# Calculated values of mean nearest-neighbour distance and formation energy for a set of crystals of space group R3m

For this table we calculated the mean nearest-neighbour distance and formation energy of 14 crystals of space group R3m, using r2SCAN as implemented in VASP. Keep in mind that the mean atomic mass comes from the chemical formula, not from the calculations.

```
crystal      mean nearest-neighbour distance (Å)  mean atomic mass (u)  formation energy (eV/atom)
CdPb4Te4S                                 3.1245                   148                     −0.5081
InAg2AuPd                                 2.8147                   127                     −0.0918
Ge2SnPb                                   2.6778                   118                      0.1364
NiCu2Ag3Bi2                               2.7392                   116                      0.2534
InBSb2                                    2.4416                    92                      0.3608
GaIn4As5                                  2.5852                    90                     −0.3853
Ge4Sn3C                                   2.3258                    82                      0.3643
CaZrNi2Sb2                                2.6025                    82                     −0.8122
Mg6CdTe4Se3                               2.6728                    72                     −1.1336
Zn2HgS3                                   2.3645                    71                     −0.6834
AlIn4N5                                   2.0750                    56                     −0.3446
YSc2In2N5                                 2.3092                    48                     −1.2443
NaAsNF                                    2.0816                    33                     −1.0165
Si3C                                      2.0222                    24                      0.2719
```

Crystals with a larger mean nearest-neighbour distance tend to have a higher mean atomic mass as well, though not in every case. An example that goes the other way: the mean nearest-neighbour distance of Mg6CdTe4Se3 (2.6728 Å) is larger than that of InBSb2 (2.4416 Å), and still Mg6CdTe4Se3 has a lower mean atomic mass, 72 u compared with 92 u. At the upper end of the mean nearest-neighbour distance range is CdPb4Te4S, with 3.1245 Å. At the lower end is Si3C, with 2.0222 Å.